Fermi velocity, density of states near the Fermi level and formation energy of crystals of four elements

We report here the Fermi velocity, density of states near the Fermi level and formation energy of 10 crystals of four elements, as calculated at the PBEsol level in GPAW 26.7.0. The mean atomic mass given in the table is derived from the composition alone and is not a result of the calculations.

| crystal | structure | mean Fermi velocity (×10⁵ m/s) | mean atomic mass (u) | DOS within 0.2 eV of the Fermi level (states/eV per atom) | formation energy (eV/atom) |
|---|---|---|---|---|---|
| CdSnAsN | R3m | 3.903 | 80 | 0.5 | 0.3361 |
| TiNiCuW | P4mm | 2.602 | 88 | 0.7 | 0.0086 |
| MgPbAsP | R3m | 3.143 | 84 | 0.2 | −0.0297 |
| AlCoCuRu | P4mm | 2.595 | 63 | 1.2 | −0.0645 |
| TiCuIrW | P4mm | 2.227 | 122 | 0.8 | −0.0801 |
| MnCuTeSe | R3m | 5.955 | 81 | 0.3 | −0.0913 |
| CdAuPdPt | P2/m | 5.861 | 153 | 0.5 | −0.1984 |
| ZnInCdPd | P4mm | 9.832 | 100 | 0.3 | −0.2369 |
| LiMgAuSn | F-43m | 7.970 | 87 | 0.2 | −0.4563 |
| VAgSeO | Pmm2 | 2.859 | 63 | 0.5 | −0.7400 |

Of the crystals considered, ZnInCdPd has the highest Fermi velocity, at 9.832 ×10⁵ m/s, whereas TiCuIrW, at 2.227 ×10⁵ m/s, has the lowest. Crystals with a higher density of states near the Fermi level generally have a lower Fermi velocity.

MnCuTeSe and MgPbAsP depart from this pattern: with 0.3 states/eV per atom against 0.2 states/eV per atom, MnCuTeSe has the higher density of states near the Fermi level, yet its Fermi velocity of 5.955 ×10⁵ m/s is higher than the 3.143 ×10⁵ m/s found for MgPbAsP. Averaged over the 3 crystals that contain cadmium, the Fermi velocity is 6.532 ×10⁵ m/s. For the other crystals the mean is 3.907 ×10⁵ m/s.